## Calculated ionisation energy, electron affinity and minimum direct gap for films that contain strontium

Here are 7 films that contain strontium together with their ionisation energy, electron affinity and minimum direct gap. These values are calculated, not measured: the method is LDA, and the program is VASP 6.6.1. The structures used here were relaxed beforehand with HSE06.

```
crystal,crystal structure,film,ionisation energy (eV),electron affinity (eV),minimum direct gap (eV)
Sr2ZnCu2S2O2(100),I4/mmm,7.9 Å,4.47,3.854,0.61
SrS3(010),Aea2,12.1 Å,5.00,3.867,1.13
SrMg2As2(11-20),P-3m1,17.6 Å,4.45,3.303,1.15
SrAlGaSe4(100),P4/nbm,15.3 Å,6.24,4.331,1.99
Sr5TeSe4(001),I4/m,12.6 Å,4.77,2.763,2.01
SrO2(100),Cmcm,12.9 Å,4.29,1.939,2.39
SrW2O6(010),C2/m,4.4 Å,6.64,4.252,2.69
```

Comparing the columns, crystals with a higher ionisation energy mostly have a larger electron affinity as well. An exception appears with Sr5TeSe4(001) and Sr2ZnCu2S2O2(100). Although Sr5TeSe4(001) has the higher ionisation energy (4.77 eV against 4.47 eV), its electron affinity of 2.763 eV is smaller than the 3.854 eV of Sr2ZnCu2S2O2(100). The highest ionisation energy in the table belongs to SrW2O6(010) (6.64 eV). The lowest belongs to SrO2(100) (4.29 eV).